### Substitution energy, density of states near the Fermi level and change in volume per atom of lead-doped crystals

Unnamed-code calculations with PBEsol gave the substitution energy, density of states near the Fermi level and change in volume per atom of the 12 lead-doped crystals set out in the table.

\begin{tabular}{lrrrrr}
\hline
crystal & crystal structure & defect & substitution energy (eV) & DOS within 0.4 eV of the Fermi level (states/eV per atom) & change in volume (\%) \\
\hline
Ba3LaAs2 & Immm & Pb-doped, cell of 30 atoms & 1.35 & 0.76 & 2.41 \\
Al3Ni2 & P-3m1 & Pb-doped, cell of 30 atoms & 1.67 & 0.28 & 2.31 \\
Ga5Pd & I4/mcm & Pb-doped, cell of 24 atoms & 1.37 & 0.26 & 4.35 \\
Pt2Bi3Sb & R-3 & Pb-doped, cell of 24 atoms & 0.60 & 0.38 & 0.68 \\
Ti5Ga4 & P6\_3/mcm & Pb-doped, cell of 36 atoms & 0.77 & 1.01 & 1.89 \\
Ti3In & P6\_3/mmc & Pb-doped, cell of 24 atoms & 0.18 & 1.21 & 0.43 \\
BaBiO3 & R-3 & Pb-doped, cell of 30 atoms & 0.59 & 0.11 & -0.76 \\
TaNbC2 & Pmma & Pb-doped, cell of 32 atoms & 7.88 & 0.41 & 2.12 \\
Ti2O3 & R-3c & Pb-doped, cell of 40 atoms & 5.64 & 0.54 & 3.00 \\
Ru7Mo & Cmm2 & Pb-doped, cell of 32 atoms & 2.07 & 0.81 & 1.46 \\
Si2GeSn & P-6m2 & Pb-doped, cell of 32 atoms & 0.72 & 0.13 & 0.55 \\
TiAl6Mo & C2/m & Pb-doped, cell of 48 atoms & 4.13 & 0.36 & 2.98 \\
\hline
\end{tabular}

By and large, the substitution energy rises with the change in volume per atom. Crystals whose change in volume per atom is larger tend to have a substitution energy that is higher. Pb-doped Ga5Pd goes against this: its change in volume per atom is larger than that of Pb-doped TaNbC2 (4.35 % against 2.12 %), yet its substitution energy is lower (1.37 eV against 7.88 eV).